Band gaps: results for crystals of the CdI2 type

Calculations with rVV10 in Quantum ESPRESSO 7.5 gave band gaps for 11 crystals of the CdI2 type, as tabulated below. The mean atomic mass is not a calculated result. It follows from the formula.

\begin{tabular}{lrr}
\hline
crystal & band gap (eV) & mean atomic mass (u) \\
\hline
Al2Cu & 0.00 & 39 \\
ZrS2 & 0.77 & 52 \\
SnS2 & 0.95 & 61 \\
SiSe2 & 0.33 & 62 \\
PtO2 & 1.19 & 76 \\
GeSe2 & 0.00 & 77 \\
HfS2 & 0.98 & 81 \\
PtS2 & 0.27 & 86 \\
SiTe2 & 0.00 & 94 \\
MoTe2 & 0.00 & 117 \\
PbBr2 & 2.14 & 122 \\
\hline
\end{tabular}

In this table, band gap and mean atomic mass show no clear relation.